## Results: substitution energy, change in volume per atom and distance to the site's neighbours for point defects in crystals that contain copper

For 12 point defects in crystals that contain copper I calculated the substitution energy, change in volume per atom and distance to the site's neighbours with PET-OMAD-S, using UPET 0.3.1. The results are in the table.

```
crystal   crystal structure                      defect  substitution energy (eV)  change in volume (%)  mean distance to neighbours (Å)
AlCuTe2               I-42d  Pb-doped, cell of 32 atoms                      1.21                  2.46                            2.974
InCu2Ag3              P-6m2  Au-doped, cell of 24 atoms                     −0.17                  0.00                            2.881
Al3Cu2Ir               Cmmm  Cd-doped, cell of 24 atoms                      0.81                  1.64                            2.811
ZrCuSiAs             P4/nmm  Hf-doped, cell of 32 atoms                      0.34                 −0.18                            2.758
Cu3HgC                 R-3m  Au-doped, cell of 35 atoms                     −0.19                 −0.73                            2.741
InCuTe2               I-42d  Al-doped, cell of 32 atoms                     −0.21                 −1.22                            2.663
GaCuSe2               I-42d  In-doped, cell of 32 atoms                      0.29                  1.47                            2.591
AlNiCuAg              F-43m  Ge-doped, cell of 32 atoms                      0.74                  0.24                            2.542
Al3Cu2                P-3m1  Ge-doped, cell of 30 atoms                      0.88                  0.77                            2.516
CuOsO3                 R-3c  Ag-doped, cell of 40 atoms                      1.02                  1.17                            2.147
CuS2                   Pa-3  Cl-doped, cell of 24 atoms                      0.51                  0.83                            2.119
LaCuO3                 R-3c  Ag-doped, cell of 40 atoms                      1.33                  2.15                            2.095
```

I get the highest substitution energy for Ag-doped LaCuO3, at 1.33 eV, and the lowest substitution energy for Al-doped InCuTe2, at −0.21 eV. On the whole, the substitution energy is higher where the change in volume per atom is larger. One pair that does not fit is In-doped GaCuSe2 (change in volume per atom 1.47 %, substitution energy 0.29 eV) and Ge-doped AlNiCuAg (change in volume per atom 0.24 %, substitution energy 0.74 eV). The change in volume per atom of In-doped GaCuSe2 is larger, and still its substitution energy is lower. I split the table: the 4 crystals that contain aluminium average 0.91 eV in substitution energy, the remaining ones 0.36 eV.

I treat the defects as neutral and take the energies for exchange of atoms with the pure elements.